## Computed lattice parameter c, elastic constant C11, elastic constant C33 and minimum optical phonon frequency for crystals of space group P3

For 7 crystals of space group P3, lattice parameter c, elastic constant C11, elastic constant C33 and minimum optical phonon frequency were calculated with PET-OMat-S, using UPET. The results are tabulated below.

| crystal | c (Å) | C11 (GPa) | C33 (GPa) | min. optical phonon at Γ (cm⁻¹) |
|---|---|---|---|---|
| Ge7Sn5 | 7.125 | 86.8 | 104.67 | 42 |
| ZrHf4Ta5Si6 | 5.402 | 286.2 | 271.22 | 66 |
| Si5SnPbC5 | 5.574 | 286.3 | 321.02 | 104 |
| TiWCN | 5.692 | 408.0 | 569.72 | 106 |
| TaSi5SnC5 | 5.080 | 285.1 | 393.57 | 139 |
| Si5GeSnC5 | 5.437 | 359.4 | 403.67 | 139 |
| ZrSi5SnC5 | 5.201 | 217.2 | 391.27 | 140 |

At the top of the elastic constant C11 range is TiWCN with 408.0 GPa. At the bottom is Ge7Sn5 with 86.8 GPa. The table shows a tendency for elastic constant C33 to follow elastic constant C11. Crystals with a higher elastic constant C11 mostly have a higher elastic constant C33. The tendency does not hold for ZrHf4Ta5Si6 and ZrSi5SnC5. Despite a higher elastic constant C11 (286.2 GPa against 217.2 GPa), ZrHf4Ta5Si6 has a lower elastic constant C33, 271.22 GPa against 391.27 GPa.

These calculations do not show whether every one of these crystals can be made. Some exist only on paper.